This page collects calculated density and formation energy for 7 crystals that contain cobalt. The calculations used RPBE as implemented in SIESTA. Mean atomic masses come directly from the formulas, not from the calculations.

```
crystal          density (g/cm³)  mean atomic mass (u)  formation energy (eV/atom)
Co3Rh (Cmmm)                9.48                 69.93                       0.054
VCo2Ni2Si3 (Pm)             6.41                 46.31                      −0.351
CoNi3Si8 (Cmmm)             4.71                 38.31                      −0.313
Al2Co (Fddd)                4.43                 37.63                      −0.395
Co3Pd (Cmmm)                9.40                 70.80                       0.096
Nb7Co6 (R-3m)               8.78                 77.23                      −0.159
Ta7Co6 (R-3m)              14.09                124.63                      −0.230
```

Crystals with a higher formation energy mostly have a higher density as well. Compare Co3Pd and Ta7Co6: the formation energy of Co3Pd is higher (0.096 eV/atom against −0.230 eV/atom), while its density of 9.40 g/cm³ is lower than the 14.09 g/cm³ of Ta7Co6. At the two ends of the formation energy range are Co3Pd, with 0.096 eV/atom, and Al2Co, with −0.395 eV/atom.